**Longitudinal speed of sound, transverse speed of sound and mean nearest-neighbour distance of crystals that contain indium**

This table gives calculated values of the longitudinal speed of sound, transverse speed of sound and mean nearest-neighbour distance for 11 crystals that contain indium, obtained with PBE+D3 in SIESTA.

\begin{tabular}{lrrrr}
\hline
crystal & structure & longitudinal speed of sound (km/s) & transverse speed of sound (km/s) & mean nearest-neighbour distance (Å) \\
\hline
GaInP2 & P-4m2 & 5.259 & 2.974 & 2.45 \\
InN & wurtzite & 5.221 & 2.707 & 2.19 \\
AlIn2N3 & I-4m2 & 6.181 & 3.253 & 2.06 \\
InP & zinc blende & 4.692 & 2.576 & 2.57 \\
AlInAs2 & P-4m2 & 4.773 & 2.641 & 2.54 \\
AlIn2Sb3 & I-4m2 & 3.862 & 2.133 & 2.78 \\
InAs & zinc blende & 3.944 & 2.154 & 2.67 \\
LiInTe2 & I-42d & 3.240 & 1.669 & 2.75 \\
InSb & zinc blende & 3.481 & 1.893 & 2.86 \\
In2Ag3BiO6 & C2/m & 4.304 & 1.726 & 2.15 \\
AlGa2InO6 & R3 & 7.159 & 3.875 & 1.95 \\
\hline
\end{tabular}

There is a general tendency for the longitudinal speed of sound to be higher where the transverse speed of sound is higher. AlIn2Sb3 and In2Ag3BiO6 run against this tendency. Although the transverse speed of sound of AlIn2Sb3 is higher, 2.133 km/s as against 1.726 km/s, its longitudinal speed of sound (3.862 km/s) is lower than that of In2Ag3BiO6 (4.304 km/s). The mean transverse speed of sound is 2.976 km/s for the 4 crystals that contain aluminium and 2.243 km/s for all others. The transverse speed of sound is highest for AlGa2InO6 (3.875 km/s) and lowest for LiInTe2 (1.669 km/s). The transverse speed of sound decreases at each step of the series InP 2.576 km/s, InAs 2.154 km/s, InSb 1.893 km/s, in which only one element changes, moving down a group of the periodic table.